Survey of band gap, refractive index and static permittivity across crystals of space group P-43m

This table gives the band gap, refractive index and static permittivity of 6 crystals of space group P-43m. The values are results of calculations with PBE in VASP.

| crystal | band gap (eV) | long-wavelength refractive index | static relative permittivity |
|---|---|---|---|
| MgZn3Se4 | 1.424 | 2.560 | 9.9 |
| AlB3N4 | 3.600 | 2.168 | 8.8 |
| Zn4Se3S | 1.306 | 2.645 | 10.5 |
| Ga3AlN4 | 2.153 | 2.367 | 10.2 |
| Al3InN4 | 2.374 | 2.314 | 9.7 |
| SrLi3ScTe4 | 1.986 | 2.327 | 9.8 |

Of all entries, AlB3N4 has the largest band gap (3.600 eV). At the other end stands Zn4Se3S, with 1.306 eV. An inverse trend is visible. Crystals with a larger band gap mostly show a lower refractive index.

Not every pair follows this. Ga3AlN4 has a band gap of 2.153 eV, and SrLi3ScTe4 one of 1.986 eV. The refractive index of Ga3AlN4 is higher, however, at 2.367 compared with 2.327. Of the crystals listed, 3 contain aluminium. Their mean band gap is 2.709 eV. The mean for the remainder is 1.572 eV.

Calculated with PBE, band gaps are usually too small relative to measurement.